## Calculated values of band gap and effective electron mass for crystals that contain antimony

For 15 crystals that contain antimony, the band gap and effective electron mass were calculated with PBE+D3(BJ), using GPAW, and are given in the following table. The geometries on which these values rest were obtained by relaxation with PBEsol.

| crystal | structure | band gap (eV) | electron mass (mₑ) |
|---|---|---|---|
| LaAlGaSb3 | P3m1 | 0.35 | 0.05 |
| Ga6In6SbAs2P9 | Pm | 0.39 | 0.06 |
| Al4GaInSb6 | P3m1 | 0.33 | 0.06 |
| Al3GaSb3As | Cm | 0.46 | 0.06 |
| Al3GaBiSb3 | Pmm2 | 0.49 | 0.12 |
| Mg6SbAs2P | Fmm2 | 0.87 | 0.13 |
| Al2In2SbP3 | Cmm2 | 0.44 | 0.15 |
| Al4Sb3As | I-42m | 1.08 | 0.18 |
| Al6SbAs2P3 | C2 | 0.97 | 0.28 |
| Al2SbAs | Pmn2_1 | 0.87 | 0.36 |
| SrSb2O6 | P-31m | 3.03 | 0.41 |
| BaSb2O6 | P-31m | 3.12 | 0.44 |
| AlSbO4 | P3_221 | 2.77 | 0.67 |
| BiSbO4 | C2/c | 2.80 | 0.72 |
| Zn3Sb2S2Cl8 | C2/m | 2.57 | 0.75 |

- The largest effective electron mass in the table belongs to Zn3Sb2S2Cl8, with 0.75 mₑ, and the smallest to LaAlGaSb3, with 0.05 mₑ.
- Crystals with a larger band gap tend to have a larger effective electron mass as well.
- Of SrSb2O6 and Zn3Sb2S2Cl8, it is SrSb2O6 that has the larger band gap (3.03 eV, against 2.57 eV for Zn3Sb2S2Cl8). Its effective electron mass, however, is smaller: 0.41 mₑ against 0.75 mₑ.
- The tendency is also violated by Al3GaBiSb3 relative to Al2In2SbP3. With 0.49 eV, the band gap of Al3GaBiSb3 is larger than the 0.44 eV of Al2In2SbP3, whereas the effective electron mass of Al3GaBiSb3 is smaller, at 0.12 mₑ against 0.15 mₑ.
- The 4 crystals that contain oxygen have a mean effective electron mass of 0.56 mₑ. For the remaining crystals the mean is 0.20 mₑ.

Calculations of this kind do not establish whether all of these crystals can be made. Some of them exist only on paper.